Net spin moment per atom, lattice parameter a and density of crystals of space group P6/mmm that contain silicon

Table lists 6 crystals of space group P6/mmm that contain silicon with net spin moment per atom, lattice parameter a and density, calculated with PBEsol in GPAW. The mean atomic mass needs no calculation and is given from the formula.

```
crystal	net moment per atom (μB)	a (Å)	density (g/cm³)	mean atomic mass (u)
AgRu3Si2	0.32	5.37	8.4	78
NaRu3Si2	0.24	5.47	6.7	64
LiRu3Si2	0.19	5.36	6.6	61
ZrFe6Si6	0.55	4.85	6.3	46
FeSi	0.55	4.80	5.5	42
CoSi2	0.14	4.13	5.2	38
```

Crystals with a higher mean atomic mass mostly have a larger lattice parameter a as well. AgRu3Si2 and NaRu3Si2 go against the trend. Mean atomic mass: 78 u and 64 u. Lattice parameter a: 5.37 Å and 5.47 Å, so the lattice parameter a of AgRu3Si2 is smaller. Averaged over the 3 crystals that contain ruthenium, the lattice parameter a is 5.40 Å. Over the rest it is 4.59 Å. The largest lattice parameter a belongs to NaRu3Si2 (5.47 Å) and the smallest to CoSi2 (4.13 Å).